**Calculated minimum direct gap, mean nearest-neighbour distance and density of crystals that contain selenium**

This table gives calculated minimum direct gap, mean nearest-neighbour distance and density for 8 crystals that contain selenium. The method is revPBE, and the calculations were done in Quantum ESPRESSO.

| crystal | minimum direct gap (eV) | mean nearest-neighbour distance (Å) | density (g/cm³) |
|---|---|---|---|
| RuSe2 (Pa-3) | 0.629 | 2.504 | 7.882 |
| ScSnSe2I (I-4m2) | 0.812 | 2.810 | 4.218 |
| ZnSe (wurtzite) | 1.215 | 2.502 | 4.963 |
| ZnAl2Se4 (spinel) | 1.402 | 2.534 | 4.638 |
| LiInSe2 (I-42d) | 1.609 | 2.617 | 4.170 |
| Mg2SeS (P3m1) | 2.821 | 2.517 | 2.597 |
| SrSe (rock salt) | 2.885 | 3.180 | 4.302 |
| CaSe (rock salt) | 3.090 | 3.009 | 3.628 |

Crystals with a larger minimum direct gap tend to have a lower density. Compare ZnAl2Se4 with ScSnSe2I. With 1.402 eV against 0.812 eV, ZnAl2Se4 has the larger minimum direct gap. Its density, however, is higher, at 4.638 g/cm³ against 4.218 g/cm³. SrSe and LiInSe2 form a further exception. For SrSe the minimum direct gap is 2.885 eV and for LiInSe2 it is 1.609 eV, so SrSe has the larger minimum direct gap. Even so, the density of SrSe, 4.302 g/cm³, is higher than that of LiInSe2, 4.170 g/cm³. At one end of the density column stands RuSe2 with 7.882 g/cm³. At the other end stands Mg2SeS with 2.597 g/cm³.